The following table gives calculated values of mean nearest-neighbour distance, band gap and lattice parameter c for 12 crystals of space group P31m. The calculations were carried out in GPAW at the r2SCAN level.

```
crystal      mean nearest-neighbour distance (Å)  band gap (eV)  c (Å)
Mg3ZnCd2Te6                                2.738           1.86  7.434
Al6As3P2N                                  2.203           1.31  6.234
Zn6P3IBr2                                  2.373           0.60  7.159
Zn6P3I2Br                                  2.389           0.93  7.277
PtPb2                                      2.811           0.00  6.162
Si5Ge4Sn3                                  2.472           0.00  6.774
TaNb5C3N3                                  2.204           0.00  5.481
AlGa5N6                                    1.932           2.73  5.191
PtBi2                                      2.785           0.00  6.312
Al6As3PN2                                  2.126           0.18  6.043
Cd3Te2S                                    2.662           0.83  7.309
Ca6Sb3Br2Cl                                2.959           1.86  7.568
```

The mean nearest-neighbour distance of Ca6Sb3Br2Cl, 2.959 Å, is the largest in the set, whereas that of AlGa5N6, 1.932 Å, is the smallest. As a rule, though not without exceptions, the crystals with a larger lattice parameter c are also those with a larger mean nearest-neighbour distance. An exception to the trend appears when Zn6P3I2Br is compared with PtPb2. The lattice parameter c of Zn6P3I2Br, 7.277 Å, is larger than that of PtPb2, 6.162 Å, and still its mean nearest-neighbour distance is smaller, 2.389 Å against 2.811 Å.